Computed minimum direct gap, formation energy and volume per atom across crystals that contain calcium

For this exercise we computed the minimum direct gap, formation energy and volume per atom of 10 crystals that contain calcium with LDA, using Quantum ESPRESSO 7.5, and collected the results in the following table. Unlike the other columns, the mean atomic mass was not calculated but simply follows from the formula of each crystal.

| crystal | structure | minimum direct gap (eV) | formation energy (eV/atom) | mean atomic mass (u) | volume per atom (Å³) |
|---|---|---|---|---|---|
| CaAu2Se4 | I4_1/a | 0.4 | −0.61 | 107.1 | 22.60 |
| Ca2IBr3 | P-6m2 | 3.0 | −2.05 | 74.5 | 38.59 |
| Ca3W2O9 | R-3c | 3.2 | −2.88 | 45.1 | 11.77 |
| SrCaSn2O6 | P4/mmm | 1.9 | −2.49 | 46.1 | 12.83 |
| SrCaHf2O6 | Imm2 | 4.2 | −3.77 | 58.1 | 12.76 |
| CaZnHgTe3 | P3m1 | 0.4 | −0.55 | 114.8 | 33.38 |
| Ca4GeBr4 | P-43m | 0.3 | −1.55 | 61.4 | 32.81 |
| Ca4SiIBr3 | P-43m | 0.4 | −1.36 | 61.7 | 34.93 |
| CaMgCl4 | P4/mmm | 3.1 | −2.20 | 34.4 | 21.52 |
| SrCaSn2O6 | Imm2 | 2.5 | −2.60 | 46.1 | 12.53 |

Crystals with a higher formation energy tend to have a larger volume per atom as well. You can see an exception in CaAu2Se4 and Ca2IBr3: CaAu2Se4 has the higher formation energy of the two, −0.61 eV/atom compared with −2.05 eV/atom, and still its volume per atom (22.60 Å³) is smaller than that of Ca2IBr3 (38.59 Å³).

With LDA, volumes tend to come out slightly smaller than measured, so the resulting densities are slightly too high.